This page collects calculated formation energy and maximum atomic spin moment for 11 crystals of space group P-6m2. The calculations used PBE+D3(BJ) in VASP 6.6.1. The mean atomic mass follows directly from each formula.

| crystal | formation energy (eV/atom) | max. spin moment of an atom (μB) | mean atomic mass (u) |
|---|---|---|---|
| ScVTe4 | -0.51 | 0.963 | 101.05 |
| VPSe4 | -0.22 | 0.885 | 66.30 |
| VW2MoS8 | -0.97 | 0.740 | 64.25 |
| TaReS4 | -0.79 | 0.262 | 82.57 |
| ZrVS4 | -1.14 | 0.808 | 45.07 |
| VReMo2S8 | -0.85 | 0.659 | 57.13 |
| Ti2ReWS8 | -0.97 | 0.390 | 60.19 |
| VAsSe4 | -0.25 | 0.930 | 73.62 |
| VSbSe4 | -0.26 | 0.972 | 81.43 |
| MnCdAsCl | -0.20 | 4.378 | 69.43 |
| VBiSe4 | -0.23 | 1.019 | 95.97 |

Crystals with a higher formation energy mostly have a larger maximum atomic spin moment as well. The tendency does not hold for TaReS4 compared with ZrVS4. TaReS4 has the higher formation energy, -0.79 eV/atom against -1.14 eV/atom. Its maximum atomic spin moment of 0.262 μB is still smaller than the 0.808 μB of ZrVS4. The maximum atomic spin moment ranges from 0.262 μB for TaReS4 to 4.378 μB for MnCdAsCl.